The table below gives calculated maximum zone-centre phonon frequency without LO shift and formation energy for 9 crystals that contain gold, obtained with PET-OMat-S as implemented in UPET.

| crystal | structure | max. phonon at Γ, no LO shift (cm⁻¹) | formation energy (eV/atom) |
|---|---|---|---|
| In2AuSn2 | C2/c | 131.15 | -0.119 |
| ZnAu2SnTe4 | I-42m | 162.52 | -0.190 |
| LaNbCoAu | Amm2 | 178.44 | -0.046 |
| Ni2AuPdSn2 | P4/nmm | 210.48 | -0.201 |
| Ni5AuSn2 | Amm2 | 234.84 | -0.111 |
| InAuTeS | I2_12_12_1 | 253.06 | -0.242 |
| Cs2Au2Br5Cl | Fmm2 | 288.72 | -1.075 |
| GaAuTeS | Aem2 | 301.01 | -0.246 |
| Li3Au5 | P3m1 | 393.79 | -0.229 |

The values of formation energy span from -1.075 eV/atom (Cs2Au2Br5Cl) up to -0.046 eV/atom (LaNbCoAu). As a rule, though not without exception, a higher maximum zone-centre phonon frequency without LO shift is accompanied by a lower formation energy in this set. The trend does not hold for LaNbCoAu and In2AuSn2. Although LaNbCoAu has the higher maximum zone-centre phonon frequency without LO shift of the two (178.44 cm⁻¹ versus 131.15 cm⁻¹), its formation energy of -0.046 eV/atom is higher than that of In2AuSn2 (-0.119 eV/atom).